Results for crystals that contain tungsten: band gaps

This table collects the band gaps of 6 crystals that contain tungsten. The values come from revTPSS calculations carried out in VASP. Prior to the calculations, each structure was relaxed using r2SCAN+rVV10. The mean atomic mass is not a computed result. It follows from the chemical formula.

```
crystal   structure  mean atomic mass (u)  band gap (eV)
PtWSe2S2       C2/m                100.16          0.000
WS2       CdI2 type                 82.65          0.000
WS2            Pa-3                 82.65          0.000
WTe2       P6_3/mmc                146.35          0.875
WS2        P6_3/mmc                 82.65          1.053
WS2             R3m                 82.65          1.081
```

Within this set, the mean atomic mass does not follow the band gap in any recognizable way.